This table holds calculated effective electron mass, volume per atom and minimum direct gap of 7 crystals of three elements. Method: r2SCAN, program: VASP 6.6.1.

```json
[
  {"crystal": "KGeI3 (R3m)", "electron mass (mₑ)": 0.355, "volume per atom (Å³)": 43.935, "minimum direct gap (eV)": 1.18},
  {"crystal": "Tl2SnBr6 (Fm-3m)", "electron mass (mₑ)": 0.316, "volume per atom (Å³)": 32.617, "minimum direct gap (eV)": 1.54},
  {"crystal": "Na3LiBr4 (P-43m)", "electron mass (mₑ)": 0.414, "volume per atom (Å³)": 31.899, "minimum direct gap (eV)": 4.96},
  {"crystal": "BaSb2O6 (P-31m)", "electron mass (mₑ)": 0.434, "volume per atom (Å³)": 15.816, "minimum direct gap (eV)": 3.87},
  {"crystal": "Cu5Au3O4 (C2)", "electron mass (mₑ)": 1.140, "volume per atom (Å³)": 14.581, "minimum direct gap (eV)": 0.50},
  {"crystal": "Nb2PbO6 (P-31m)", "electron mass (mₑ)": 1.087, "volume per atom (Å³)": 14.474, "minimum direct gap (eV)": 2.80},
  {"crystal": "YGaO3 (cubic perovskite)", "electron mass (mₑ)": 0.510, "volume per atom (Å³)": 10.985, "minimum direct gap (eV)": 3.99}
]
```

Crystals with a larger volume per atom mostly have a smaller effective electron mass. Cu5Au3O4 does not fit this trend. Its volume per atom is larger than that of YGaO3 (14.581 Å³ against 10.985 Å³), yet its effective electron mass is larger (1.140 mₑ against 0.510 mₑ). Split by whether they contain oxygen, the crystals give mean effective electron mass values of 0.793 mₑ (4 crystals) and 0.362 mₑ (the rest). Of all crystals here, Cu5Au3O4 has the largest effective electron mass and Tl2SnBr6 the smallest.